# A table of mean nearest-neighbour distance and Fermi velocity for crystals that contain niobium

I calculated the mean nearest-neighbour distance and Fermi velocity of 10 crystals that contain niobium with PBE. The program used was Quantum ESPRESSO. The results are collected in the table.

<table>
<tr><th>crystal</th><th>structure</th><th>mean nearest-neighbour distance (Å)</th><th>mean Fermi velocity (×10⁵ m/s)</th></tr>
<tr><td>NbW3</td><td>P2/m</td><td>2.7694</td><td>7.6</td></tr>
<tr><td>NbMo3</td><td>P4/mmm</td><td>2.7553</td><td>7.1</td></tr>
<tr><td>NbRh3</td><td>Cu3Au type</td><td>2.7531</td><td>5.1</td></tr>
<tr><td>NbW</td><td>R-3m</td><td>2.8155</td><td>4.8</td></tr>
<tr><td>NbNiSi2</td><td>I-4m2</td><td>2.5163</td><td>4.2</td></tr>
<tr><td>TaNbRu2</td><td>I4/mmm</td><td>2.7567</td><td>4.1</td></tr>
<tr><td>NbCrN2</td><td>P3m1</td><td>1.9304</td><td>3.4</td></tr>
<tr><td>NbMnP2</td><td>P-3m1</td><td>2.3968</td><td>3.1</td></tr>
<tr><td>TiNbCN</td><td>P3m1</td><td>2.2078</td><td>2.4</td></tr>
<tr><td>NbCoSb</td><td>half-Heusler</td><td>2.5865</td><td>2.1</td></tr>
</table>

In most cases, a higher Fermi velocity goes with a larger mean nearest-neighbour distance. One exception can be seen when NbCrN2 is compared with NbCoSb. NbCrN2 has the higher Fermi velocity, 3.4 ×10⁵ m/s against 2.1 ×10⁵ m/s. But its mean nearest-neighbour distance is smaller, 1.9304 Å against 2.5865 Å. The largest mean nearest-neighbour distance in the table belongs to NbW (2.8155 Å). The smallest mean nearest-neighbour distance belongs to NbCrN2 (1.9304 Å).